The following table contains minimum direct gap, volume per atom and density for 7 crystals that contain magnesium. The values were calculated with SIESTA at the revPBE+D3 level. The mean atomic mass given in the table is derived from the formula, not from the calculations.

\begin{tabular}{lrrrr}
\hline
crystal & minimum direct gap (eV) & volume per atom (Å³) & density (g/cm³) & mean atomic mass (u) \\
\hline
MgSiN2 (I-42d) & 3.732 & 10.722 & 3.113 & 20 \\
MgZnO2 (P3m1) & 1.950 & 12.299 & 4.107 & 30 \\
MgZnO2 (R3m) & 1.849 & 12.404 & 4.072 & 30 \\
MgSnO2 (P4/nmm) & 1.842 & 15.210 & 4.777 & 44 \\
MgSiAs2 (I-42d) & 1.294 & 23.526 & 3.568 & 51 \\
MgZn2Te2Se (P3m1) & 0.826 & 28.471 & 4.756 & 82 \\
MgZnTe2 (P-4m2) & 1.860 & 31.245 & 4.582 & 86 \\
\hline
\end{tabular}

Of all entries, the volume per atom is largest for MgZnTe2 (31.245 Å³) and smallest for MgSiN2 (10.722 Å³). Where the volume per atom is larger, the mean atomic mass is, as a rule, higher too. The 3 crystals that contain oxygen have a mean volume per atom of 13.304 Å³, the others one of 23.491 Å³.